**Change in volume per atom and distance to the site's neighbours of phosphorus-doped crystals**

For 16 phosphorus-doped crystals, the table gives the change in volume per atom and distance to the site's neighbours as calculated with PET-OMAD-S in UPET.

| crystal | crystal structure | defect | change in volume (%) | mean distance to neighbours (Å) |
|---|---|---|---|---|
| PtTe2 | CdI2 type | P-doped, cell of 27 atoms | -1.7 | 2.427 |
| Ga2SbAs | R3m | P-doped, cell of 28 atoms | -0.9 | 2.421 |
| LaOs4As12 | Im-3 | P-doped, cell of 34 atoms | -0.6 | 2.433 |
| SiC | P6_3mc | P-doped, cell of 32 atoms | -0.6 | 1.837 |
| Si3Ge3Sn2 | Cm | P-doped, cell of 32 atoms | -0.4 | 2.512 |
| PbS | rock salt | P-doped, cell of 32 atoms | -0.3 | 2.885 |
| Ge | diamond | P-doped, cell of 54 atoms | -0.2 | 2.430 |
| RuGe | P2_13 | P-doped, cell of 32 atoms | -0.2 | 2.764 |
| Si5Ge7 | R3 | P-doped, cell of 24 atoms | -0.1 | 2.382 |
| Co9S8 | Fm-3m | P-doped, cell of 34 atoms | -0.1 | 2.209 |
| HfMoCN | P3m1 | P-doped, cell of 36 atoms | 2.9 | 2.379 |
| TaNbN2 | P-6 | P-doped, cell of 36 atoms | 3.0 | 2.345 |
| Zr2CN | P-6m2 | P-doped, cell of 32 atoms | 3.1 | 2.540 |
| Al3InC3 | P-6m2 | P-doped, cell of 28 atoms | 3.4 | 2.329 |
| InN | rock salt | P-doped, cell of 32 atoms | 4.0 | 2.499 |
| TaMoN | P4/nmm | P-doped, cell of 24 atoms | 4.1 | 2.347 |

The distance to the site's neighbours and the change in volume per atom show no clear relation in this table. P-doped Si5Ge7 and P-doped TaNbN2 have nearly the same distance to the site's neighbours (2.382 Å and 2.345 Å), but their change in volume per atom differs clearly (-0.1 % against 3.0 %). With 4.1 %, P-doped TaMoN tops the table in change in volume per atom, and P-doped PtTe2 comes last with -1.7 %. Averaged over the 5 crystals that contain nitrogen, the change in volume per atom is 3.4 %, compared with -0.2 % for the rest.